Below are the distance to the site's neighbours and change in volume per atom for 7 point defects in crystals that contain hafnium. All values are my own calculations, done with PBE in VASP.

| crystal | crystal structure | defect | mean distance to neighbours (Å) | change in volume (%) |
|---|---|---|---|---|
| ScHf2Nb | Pmm2 | 6.25% Na | 3.1578 | 0.251 |
| HfPd2 | I4/mmm | 20% Y, +2.4% biaxial strain in the (001) plane | 2.9639 | 1.639 |
| Hf6NbN7 | R-3m | 4.76% O | 2.3613 | 0.163 |
| Hf2NbN3 | P-3m1 | Sb-doped, cell of 24 atoms | 2.3124 | 3.060 |
| Zr2Hf3N5 | R-3m | Ta-doped, cell of 30 atoms | 2.2539 | -0.860 |
| HfC | rock salt | V-doped, cell of 32 atoms | 2.2471 | -1.659 |
| Li2HfWO6 | R3 | V-doped, cell of 40 atoms | 2.0034 | -1.366 |

Sorting by distance to the site's neighbours roughly sorts by change in volume per atom too, since larger distances to the site's neighbours tend to come with larger changes in volume per atom. One pair that does not fit is ScHf2Nb with 6.25% Na (distance to the site's neighbours 3.1578 Å, change in volume per atom 0.251 %) and Sb-doped Hf2NbN3 (distance to the site's neighbours 2.3124 Å, change in volume per atom 3.060 %). The distance to the site's neighbours of ScHf2Nb with 6.25% Na is larger, and still its change in volume per atom is smaller. ScHf2Nb with 6.25% Na has the largest distance to the site's neighbours in the table, 3.1578 Å, and V-doped Li2HfWO6 has the smallest distance to the site's neighbours, 2.0034 Å.